Calculated with r2SCAN+rVV10 in the unnamed code, the change in volume per atom and distance to the site's neighbours of 10 point defects in crystals that contain nitrogen are set out below.

| crystal | crystal structure | defect | change in volume (%) | mean distance to neighbours (Å) |
|---|---|---|---|---|
| Al2GaB3N6 | P3m1 | Ge-doped, cell of 48 atoms | 3.164 | 1.92 |
| Si2N2O | Cmc2_1 | 6.25% Ru | 1.654 | 1.91 |
| Hf3N4 | I-43d | Au-doped, cell of 28 atoms | 1.518 | 2.42 |
| Al2PN | R3m | 6.25% O | 1.051 | 2.32 |
| Al4B4AsN7 | Pm | 3.57% C | 0.987 | 1.47 |
| AlN | zinc blende | Co-doped, cell of 54 atoms | 0.249 | 1.94 |
| TaWN2 | Pmm2 | 4.17% C | 0.086 | 2.19 |
| AlGaPN | P3m1 | 25% O, +0.8% biaxial strain in the (0001) plane | -0.038 | 2.08 |
| Li2MnN2 | P-3m1 | O-doped, cell of 45 atoms | -0.296 | 2.01 |
| InN | wurtzite | Ru-doped, cell of 48 atoms | -0.407 | 1.96 |

At 2.42 Å, the distance to the site's neighbours of Au-doped Hf3N4 is the largest in the table. The distance to the site's neighbours of Al4B4AsN7 with 3.57% C, at 1.47 Å, is the smallest. Within this set of crystals, the change in volume per atom cannot be read off from the distance to the site's neighbours. Compare Ge-doped Al2GaB3N6 and Co-doped AlN: the distance to the site's neighbours differs little (1.92 Å against 1.94 Å), while the change in volume per atom differs markedly (3.164 % against 0.249 %).